We calculated the band gaps of 8 crystals of four elements with r2SCANh, running the calculations in VASP 6.6.1. The table gathers the results. Before these calculations, the crystal structures had been relaxed with a different method, r2SCAN. The mean atomic mass in the table is not a result of the calculations. It follows directly from the chemical formula.

```
crystal             band gap (eV)  mean atomic mass (u)
RbScHf2O6 (Amm2)             4.85                    58
Al3In2B3N8 (Pm)              3.11                    28
Ba2TiSnO6 (P4/mmm)           3.06                    54
ZnInSiN3 (Cc)                2.72                    42
SrCuTeF (P4/nmm)             2.51                    74
Zr2NiPtGe2 (P-4m2)           0.89                    97
Ti2NiPtGe2 (P-4m2)           0.86                    82
Hf2NiPtGe2 (P-4m2)           0.75                   126
```

In this table, band gap and mean atomic mass tend to pull against each other, with a larger band gap in most cases pairing with a lower mean atomic mass. RbScHf2O6 and ZnInSiN3 run against this tendency. RbScHf2O6 has the larger band gap of the two (4.85 eV and 2.72 eV), while its mean atomic mass is higher (58 u and 42 u). Going down a group for one element does not always move the band gap one way, as Ti2NiPtGe2 0.86 eV, Zr2NiPtGe2 0.89 eV, Hf2NiPtGe2 0.75 eV shows.